Calculated volume per atom, formation energy and density of crystals of space group Immm

The table lists the volume per atom, formation energy and density of 11 crystals of space group Immm, as calculated with PBE in VASP 6.6.1. The column of mean atomic masses is taken from the formulas and does not stem from the calculations.

| crystal | volume per atom (Å³) | mean atomic mass (u) | formation energy (eV/atom) | density (g/cm³) |
|---|---|---|---|---|
| Al2In | 20.489 | 56 | 0.15 | 4.560 |
| AlIn5As6 | 24.544 | 88 | 0.09 | 5.923 |
| Ta3W2C5 | 10.931 | 97 | −0.30 | 14.743 |
| Ta3Mo2C5 | 10.922 | 79 | −0.34 | 12.084 |
| Ta2CrC3 | 10.633 | 75 | −0.37 | 11.710 |
| Co2Ni3Si10 | 13.036 | 38 | −0.43 | 4.881 |
| NiIr2Si6 | 14.856 | 68 | −0.47 | 7.596 |
| Zr2TiC3 | 12.165 | 44 | −0.85 | 6.059 |
| Sc3In2N5 | 12.146 | 43 | −0.99 | 5.941 |
| Zr2TiN3 | 11.372 | 45 | −1.71 | 6.628 |
| La3Ge2N3O4 | 12.990 | 56 | −1.77 | 7.116 |

The volume per atom ranges from 10.633 Å³ for Ta2CrC3 to 24.544 Å³ for AlIn5As6. The density is mostly lower where the volume per atom is larger. An exception is formed by NiIr2Si6 and Sc3In2N5: the volume per atom of NiIr2Si6 (14.856 Å³) is larger than that of Sc3In2N5 (12.146 Å³), yet its density (7.596 g/cm³) is higher than that of Sc3In2N5 (5.941 g/cm³). Although more room is taken up per atom in NiIr2Si6 than in Sc3In2N5, the density of NiIr2Si6 is higher. The atoms of NiIr2Si6 are heavier on average, with a mean atomic mass of 68 u compared with 43 u, and density is the mean atomic mass divided by the volume per atom. A mean volume per atom of 19.060 Å³ is found for the 3 crystals that contain indium, compared with 12.113 Å³ for the remainder.